**Crystals of two elements, with calculated formation energy, mean nearest-neighbour distance and density**

Calculations with PBE in the unnamed code gave the formation energy, mean nearest-neighbour distance and density shown here. The table contains 8 crystals of two elements. Unlike the other columns, the mean atomic mass is fixed by the formula.

```
crystal	mean atomic mass (u)	formation energy (eV/atom)	mean nearest-neighbour distance (Å)	density (g/cm³)
FeNi (CsCl type)	57	0.083	2.471	8.18
GeSn2 (I-4m2)	103	0.035	2.737	5.32
SiGe (P3m1)	50	0.026	2.416	3.81
Co9Rh (Amm2)	63	0.013	2.474	9.32
FeCo (Cmmm)	57	-0.014	2.451	8.34
GaFe3 (Fm-3m)	59	-0.088	2.494	8.25
FePt3 (P4/mmm)	160	-0.213	2.758	17.85
TaCo2 (P6_3/mmc)	100	-0.220	2.503	13.04
```

The largest value of the formation energy is 0.083 eV/atom, for FeNi. The smallest is -0.220 eV/atom, for TaCo2. As a rule, a higher formation energy comes with a lower density. The trend is clear but not strict. Against the trend, the density of FeNi is higher than that of SiGe, at 8.18 g/cm³ against 3.81 g/cm³. This holds although the formation energy of FeNi is higher, at 0.083 eV/atom against 0.026 eV/atom.